Computed formation energy, lattice parameter a and band gap on the k-point mesh of selected crystals of space group Imma that contain fluorine

The formation energy, lattice parameter a and band gap on the k-point mesh of 12 crystals of space group Imma that contain fluorine were computed with VASP, using PBE+U, and are shown in the following table. A gap below 0.1 eV counts as zero.

```
crystal	formation energy (eV/atom)	a (Å)	gap on the k-point mesh (eV)
InCoCu2F7	-2.02	7.736	0.23
CrNiAg2F7	-2.21	7.476	1.50
GaFeAg2F7	-2.24	7.407	1.03
VCdAg2F7	-2.28	7.868	1.29
RbNiRhF6	-2.35	7.317	1.21
CsFeRhF6	-2.46	7.485	0.99
Na2MnCuF7	-2.62	7.808	0.00
Li2MnCdF7	-2.73	7.729	1.28
KMnCdF6	-2.78	7.157	2.61
KGaCoF6	-2.81	7.219	3.12
KCrNiF6	-2.85	7.228	3.80
RbAlFeF6	-3.33	7.229	3.88
```

As a rule, the lattice parameter a is smaller where the band gap on the k-point mesh is larger, though the rule is not strict. The tendency does not hold for VCdAg2F7 and CsFeRhF6. With 1.29 eV against 0.99 eV, VCdAg2F7 has the larger band gap on the k-point mesh, but with 7.868 Å against 7.485 Å, its lattice parameter a is larger. The lattice parameter a ranges from 7.157 Å for KMnCdF6 to 7.868 Å for VCdAg2F7.